The table lists densities of states near the Fermi level for 15 crystals that contain silicon, calculated with r2SCAN in GPAW 26.7.0. All structures were first relaxed with PBE and then used as input. Mean atomic mass is given for reference and is fixed by the formula of each crystal.

| crystal | mean atomic mass (u) | DOS within 0.2 eV of the Fermi level (states/eV per atom) |
|---|---|---|
| HfCoSi2Ge2 (R3m) | 73.1 | 0.260 |
| HfSi3Ge2C2 (P3m1) | 54.0 | 0.254 |
| W2MoSi5Ge (Cm) | 75.2 | 0.081 |
| Hf2VWSi4 (Pmmm) | 88.0 | 0.642 |
| TiSi (Cmmm) | 38.0 | 0.548 |
| NbNiSi2Ge2 (F222) | 58.8 | 0.604 |
| GaCuSi (P4/nmm) | 53.8 | 0.254 |
| Ti3MoSi3Ge (Pm) | 49.6 | 0.576 |
| Ni4SiGe3 (Pm) | 60.1 | 0.298 |
| Pd5PtSi3 (Amm2) | 90.2 | 0.199 |
| TiSiGe (C2/c) | 49.5 | 0.341 |
| PdPtSi (P6_3/mmc) | 109.9 | 0.507 |
| Si6SnC (R3m) | 37.4 | 0.057 |
| WSi2 (I4/mmm) | 80.0 | 0.071 |
| TaSi2 (P6_422) | 79.0 | 0.339 |

Sorting the entries by density of states near the Fermi level does not produce any clear trend in mean atomic mass.